**Computed mean nearest-neighbour distance, surface energy, band gap and electron affinity for a set of films that contain oxygen**

We collect here the mean nearest-neighbour distance, surface energy, band gap and electron affinity of 8 films that contain oxygen. Each value was computed with optB88-vdW using SIESTA.

| crystal | crystal structure | film | mean nearest-neighbour distance (Å) | surface energy (J/m²) | band gap (eV) | electron affinity (eV) |
|---|---|---|---|---|---|---|
| CdSnO3(100) | C2/m | 11.6 Å | 2.11 | 0.844 | 0.726 | 6.3 |
| CuAgO(100) | P4_322 | 4.4 Å | 1.94 | 0.900 | 0.253 | 5.1 |
| Cd2SnO4(010) | Pbam | 5.1 Å | 2.14 | 1.180 | 0.816 | 5.1 |
| Rh2O3(0001) | R-3c | 6.9 Å | 1.99 | 1.625 | 0.316 | 4.8 |
| SiO2(100) | P4_2/mnm | 10.6 Å | 1.76 | 1.611 | 4.372 | 4.4 |
| ZnO(10-10) | wurtzite | 5.7 Å | 1.90 | 1.249 | 1.575 | 4.4 |
| ZrO2(001) | I4_1/amd | 13.3 Å | 2.09 | 1.353 | 2.960 | 2.9 |
| HfO2(010) | P2_12_12 | 10.3 Å | 2.02 | 3.123 | 2.595 | 1.6 |

The electron affinity ranges from 1.6 eV for HfO2(010) to 6.3 eV for CdSnO3(100). The data show a tendency for the electron affinity and the surface energy to move in opposite directions. A crystal with a larger electron affinity mostly has a lower surface energy. A counterexample is found in Rh2O3(0001) and ZrO2(001). With 4.8 eV against 2.9 eV, Rh2O3(0001) has the larger electron affinity. With 1.625 J/m² against 1.353 J/m², its surface energy is still higher than that of ZrO2(001).